## Results on mean nearest-neighbour distance, minimum direct gap and ionisation energy for films that contain zirconium

The following table gives calculated values for 8 films that contain zirconium. The mean nearest-neighbour distance, minimum direct gap and ionisation energy were computed with LDA, and all runs were performed with VASP.

```
crystal            crystal structure    film  mean nearest-neighbour distance (Å)  minimum direct gap (eV)  ionisation energy (eV)
ZrO2(010)                     P2_1/c  10.4 Å                               2.0263                    2.051                     3.8
ZrHfNi2Sn2(11-20)                R3m   4.2 Å                               2.4378                    0.372                     4.4
Zr2TeSO2(100)                   P2_1   5.8 Å                               2.1925                    0.928                     5.3
CaZrO3(11-20)                   P3m1   5.3 Å                               2.0421                    3.656                     5.4
ZrHfO4(010)                     Pmmn   3.5 Å                               1.9705                    3.636                     6.3
ZrSnS4(110)                     Imma  10.2 Å                               2.4381                    1.099                     6.4
ZrTiO4(100)                    I-4m2   3.9 Å                               1.8872                    3.882                     7.5
ZrSiO4(110)                 I4_1/amd   7.0 Å                               1.7159                    4.277                     8.1
```

Among all entries, the minimum direct gap is largest for ZrSiO4(110), with 4.277 eV, and smallest for ZrHfNi2Sn2(11-20), with 0.372 eV. Crystals with a larger mean nearest-neighbour distance tend to have a smaller minimum direct gap, although the relation is not strict.

The comparison of CaZrO3(11-20) with ZrO2(010) runs against this tendency. Although the mean nearest-neighbour distance of CaZrO3(11-20) is larger, at 2.0421 Å compared with 2.0263 Å, its minimum direct gap of 3.656 eV is larger than the 2.051 eV of ZrO2(010). An almost identical mean nearest-neighbour distance, 2.0263 Å for ZrO2(010) and 2.0421 Å for CaZrO3(11-20), does not lead to a similar minimum direct gap. The values are 2.051 eV and 3.656 eV.